# Point defects in crystals that contain vanadium: maximum shift of a host atom and outward shift of the neighbours

For 7 point defects in crystals that contain vanadium, the table gives the maximum shift of a host atom and outward shift of the neighbours as calculated with PBE in Quantum ESPRESSO 7.5.

```
crystal  crystal structure                                                           defect  max. shift of a host atom (Å)  mean outward shift of neighbours (Å)
BiVO4             I4_1/amd                                     Bi vacancy, cell of 35 atoms                          0.220                                 0.086
ScVSi2              Pmn2_1  V-on-Si antisite (next to 4 Sc, 2 Si and 3 V), cell of 32 atoms                          0.212                                 0.016
Ta2VO6            P4_2/mnm                               V-on-Ta antisite, cell of 36 atoms                          0.142                                 0.034
V6AlSb                Pm-3                               V-on-Sb antisite, cell of 32 atoms                          0.098                                -0.098
V3Si                 Pm-3n                               Si-on-V antisite, cell of 32 atoms                          0.089                                 0.024
V3S4                P6_3/m                        S vacancy (6-fold site), cell of 27 atoms                          0.067                                 0.045
V6SiGe                Pm-3                                     Si vacancy, cell of 31 atoms                          0.066                                 0.049
```

The maximum shift of a host atom ranges from 0.066 Å for the Si vacancy in V6SiGe to 0.220 Å for the Bi vacancy in BiVO4. The outward shift of the neighbours and the maximum shift of a host atom show no clear relation in this table.